Calculated volume per atom and formation energy of 15 crystals of four elements. Method LDA, program VASP.

| crystal | structure | volume per atom (Å³) | formation energy (eV/atom) |
|---|---|---|---|
| Ga2SbAsN2 | P3m1 | 16.7 | 0.0845 |
| Ga5InSbAs5 | P3m1 | 23.9 | −0.2233 |
| Al2Ga4Sb3P3 | Pmm2 | 23.7 | −0.2263 |
| AlB2PN2 | P-6m2 | 12.7 | −0.2769 |
| SiGeSn2S8 | Cmm2 | 20.3 | −0.3036 |
| TaAlMoC | P6_3mc | 13.4 | −0.3896 |
| ScHfInCo2 | Cmmm | 15.6 | −0.4170 |
| CoNiRu2Si8 | P2/m | 13.6 | −0.4400 |
| ZrTi2MoSi4 | Pmm2 | 15.0 | −0.4802 |
| Al4CoNi3Si4 | P2_1/m | 13.5 | −0.5208 |
| ZrHfNi2Si4 | Pm | 13.7 | −0.6967 |
| Ti5AlRuC3 | R3m | 12.1 | −0.7512 |
| Zr2MoC2N | P3m1 | 11.4 | −0.9335 |
| ZnIn2GeO6 | P-6m2 | 11.6 | −1.7853 |
| La2TaN3O | Immm | 14.3 | −2.1130 |

Ga2SbAsN2 tops the table in formation energy with 0.0845 eV/atom, and La2TaN3O comes last with −2.1130 eV/atom. Where volume per atom is larger, formation energy is mostly higher as well. Against the trend, ZrTi2MoSi4 has a larger volume per atom than AlB2PN2, 15.0 Å³ against 12.7 Å³, while its formation energy of −0.4802 eV/atom is lower than the −0.2769 eV/atom of AlB2PN2. Averaged over the 3 crystals that contain gallium, formation energy is −0.1217 eV/atom. The remaining crystals average −0.7590 eV/atom.